## Ionisation energy, electron affinity and minimum direct gap of films that contain oxygen

The values in the following table are the ionisation energy, electron affinity and minimum direct gap of 9 films that contain oxygen. I obtained them from HSEsol calculations carried out in the unnamed plane-wave code. The structures used here had been relaxed beforehand with PBE, not with the method of the calculations themselves.

| crystal | crystal structure | film | ionisation energy (eV) | electron affinity (eV) | minimum direct gap (eV) |
|---|---|---|---|---|---|
| TiSiO4(100) | Cmmm | 15.7 Å | 8.749 | 6.34 | 2.41 |
| AgReO4(001) | I4_1/a | 5.8 Å | 8.699 | 4.76 | 4.01 |
| TiO2(110) | C2/m | 10.7 Å | 8.414 | 4.15 | 4.31 |
| TaVO5(100) | Pmn2_1 | 3.8 Å | 8.100 | 4.39 | 3.71 |
| HfTiO4(001) | P2/c | 10.3 Å | 7.114 | 3.36 | 3.76 |
| MgZn2O3(11-20) | P3m1 | 9.8 Å | 6.745 | 3.62 | 3.17 |
| KLaHf2O6(100) | Imm2 | 5.9 Å | 6.308 | 1.54 | 5.04 |
| AlInCu2O4(11-20) | P-3m1 | 6.2 Å | 5.557 | 3.88 | 1.69 |
| MgTiO3(0001) | R-3 | 14.0 Å | 5.218 | 1.47 | 3.76 |

A larger electron affinity mostly goes with a higher ionisation energy in this table. AlInCu2O4(11-20) has a larger electron affinity than HfTiO4(001) (3.88 eV against 3.36 eV), yet its ionisation energy is lower: 5.557 eV against 7.114 eV. Of the crystals listed, TiSiO4(100) has the largest electron affinity, 6.34 eV, and MgTiO3(0001) the smallest, 1.47 eV.